The table covers 7 sheets that contain magnesium. Its columns give the effective electron mass and energy above the bulk, as calculated with rev-vdW-DF2 in VASP.

| crystal | form | electron mass (mₑ) | energy above the bulk (J/m²) |
|---|---|---|---|
| MgCl2 | 3 layers | 0.36 | 0.205 |
| MgSnP2S6 | single layer | 0.71 | 0.254 |
| MgZnI4 | 2 layers | 0.38 | 0.221 |
| MgH2O2 | single layer | 0.75 | 0.473 |
| MgSi2GeO6 | single layer | 1.12 | 0.285 |
| MgSnO2 | 2 layers | 0.56 | 0.425 |
| MgPbO2 | 2 layers | 0.40 | 0.200 |

MgH2O2 has the highest energy above the bulk in the table (0.473 J/m²). The lowest belongs to MgPbO2 (0.200 J/m²). The table shows a tendency. The larger the effective electron mass, the higher the energy above the bulk, in most cases.

MgSnP2S6 and MgSnO2 are an exception. MgSnP2S6 has the larger effective electron mass (0.71 mₑ against 0.56 mₑ). Yet its energy above the bulk is lower, at 0.254 J/m² against 0.425 J/m². The 4 crystals that contain oxygen have a mean energy above the bulk of 0.346 J/m². The others have a mean of 0.227 J/m².